Calculated maximum zone-centre phonon frequency without LO shift and Young's modulus of crystals of four elements

For 13 crystals of four elements, the table gives the maximum zone-centre phonon frequency without LO shift and Young's modulus as calculated with PET-OMAD-S in UPET.

```
crystal               max. phonon at Γ, no LO shift (cm⁻¹)  Young's modulus (GPa)
Nb2VCN2 (I4mm)                                       658.5                 387.61
ZrZnCu2S4 (I-42m)                                    372.4                  52.09
TaVWC3 (P3m1)                                        691.0                 397.38
GaIn3Te3Se (Cm)                                      134.9                  48.34
ZrHf2BC2 (P3m1)                                      629.7                 329.60
MgSiAsP (I2_12_12_1)                                 460.4                  68.87
YScAl2As4 (R-3m)                                     291.2                 112.83
Zn2Cd2TeS3 (P3m1)                                    319.6                  49.82
Ta2NbVC4 (Pmm2)                                      714.1                 403.65
ZrHfAl4C5 (R3m)                                      783.1                 307.80
Ag4HgRh2Si (R3m)                                     339.6                  63.83
Pb3TeSeS (P3m1)                                      175.8                  59.80
Cs2Cu2Br3Cl3 (Fmm2)                                  363.7                  22.84
```

Of the crystals in the table, Ta2NbVC4 has the highest Young's modulus, 403.65 GPa, and Cs2Cu2Br3Cl3 the lowest Young's modulus, 22.84 GPa. As a tendency, the Young's modulus is higher in those crystals whose maximum zone-centre phonon frequency without LO shift is higher. ZrZnCu2S4 and YScAl2As4 go against this tendency: ZrZnCu2S4 has the higher maximum zone-centre phonon frequency without LO shift of the two (372.4 cm⁻¹ against 291.2 cm⁻¹), yet its Young's modulus, 52.09 GPa, is lower than that of YScAl2As4, 112.83 GPa. Taking the 5 crystals that contain carbon as a group, their mean Young's modulus is 365.21 GPa, against 59.80 GPa for all others.